## Maximum zone-centre phonon frequency without LO shift, density, maximum atomic spin moment and minimum optical phonon frequency across crystals that contain palladium

Below are the maximum zone-centre phonon frequency without LO shift, density, maximum atomic spin moment and minimum optical phonon frequency of 6 crystals that contain palladium, each calculated with PBE using GPAW.

| crystal | max. phonon at Γ, no LO shift (cm⁻¹) | density (g/cm³) | max. spin moment of an atom (μB) | min. optical phonon at Γ (cm⁻¹) |
|---|---|---|---|---|
| FePd3 (Cu3Au type) | 209.3 | 10.576 | 3.3 | 125.3 |
| VPd3 (Cu3Au type) | 207.8 | 10.383 | 1.4 | 132.5 |
| FePd (P4/mmm) | 236.3 | 9.690 | 2.9 | 163.4 |
| Co3Pd (P-6m2) | 275.6 | 9.606 | 1.8 | 84.6 |
| MnAlNiPd (P4mm) | 302.5 | 7.564 | 3.6 | 128.5 |
| PdMoSi (half-Heusler) | 241.2 | 7.357 | 1.5 | 192.4 |

For maximum zone-centre phonon frequency without LO shift, the range runs from 207.8 cm⁻¹ for VPd3 up to 302.5 cm⁻¹ for MnAlNiPd. I see a tendency for a higher maximum zone-centre phonon frequency without LO shift to go with a lower density. It is not without exceptions. FePd3 and VPd3 do not fit the tendency. With 209.3 cm⁻¹ against 207.8 cm⁻¹, FePd3 has the higher maximum zone-centre phonon frequency without LO shift, while its density of 10.576 g/cm³ is higher than the 10.383 g/cm³ of VPd3.